# Table of Debye temperature, formation energy and minimum optical phonon frequency for crystals of space group P4/mmm

Here you'll find 10 crystals of space group P4/mmm. For each, the Debye temperature, formation energy and minimum optical phonon frequency were calculated with PBEsol in the unnamed code.

\begin{tabular}{lrrr}
\hline
crystal & elastic Debye temperature (K) & formation energy (eV/atom) & min. optical phonon at Γ (cm⁻¹) \\
\hline
BaSrTa2O6 & 461.4 & -2.9740 & 75 \\
Sr6SiGeO2 & 342.1 & -1.4200 & 54 \\
ScInN2 & 621.7 & -0.8766 & 150 \\
Al5Ni2PtRu2 & 464.5 & -0.7217 & 69 \\
NbAl2Ru3 & 495.2 & -0.5903 & 99 \\
GaRh5P & 411.7 & -0.4331 & 98 \\
AlGa4Co5 & 461.9 & -0.3915 & 85 \\
NiIrSn4 & 245.2 & -0.2735 & 81 \\
In6Rh & 96.2 & -0.1002 & 33 \\
CoRu & 575.8 & 0.1592 & 176 \\
\hline
\end{tabular}

The highest Debye temperature in the table belongs to ScInN2, at 621.7 K, and the lowest Debye temperature belongs to In6Rh, at 96.2 K. There is a general tendency here: the Debye temperature is mostly higher where the minimum optical phonon frequency is higher.

Compare GaRh5P with Al5Ni2PtRu2. Although the minimum optical phonon frequency of GaRh5P is higher (98 cm⁻¹ against 69 cm⁻¹), its Debye temperature is lower, at 411.7 K against 464.5 K. On average, the Debye temperature is 511.8 K for the 3 crystals that contain ruthenium and 377.2 K for the rest.